The data set covers 9 crystals of space group C2/m. Their densities of states near the Fermi level are computed values, from LDA calculations run in Quantum ESPRESSO 7.5. Structures were taken as relaxed with PBE prior to the calculations reported here. Mean atomic masses are included for reference and are derived from the formulae, not from the calculations.

| crystal | DOS within 0.2 eV of the Fermi level (states/eV per atom) | mean atomic mass (u) |
|---|---|---|
| Ni3Ru4 | 1.13 | 83 |
| Co2NiPdPt2 | 1.13 | 112 |
| CoPt | 1.01 | 127 |
| LiFePd2O4 | 0.50 | 42 |
| Ta2NbSi6 | 0.30 | 69 |
| HfMo3N4 | 0.38 | 65 |
| Sc5PN4 | 0.09 | 31 |
| ZrHf2WC4 | 0.31 | 85 |
| NbMo2Si6 | 0.27 | 50 |

On the whole, mean atomic mass and density of states near the Fermi level rise together: where the mean atomic mass is higher, the density of states near the Fermi level tends to be higher as well. Ta2NbSi6 and LiFePd2O4 go against this tendency. The mean atomic mass of Ta2NbSi6 is higher (69 u compared with 42 u), but its density of states near the Fermi level, at 0.30 states/eV per atom, is lower than the 0.50 states/eV per atom of LiFePd2O4. Please bear in mind that some of these crystals exist only on paper, and calculations like these do not show which can be made.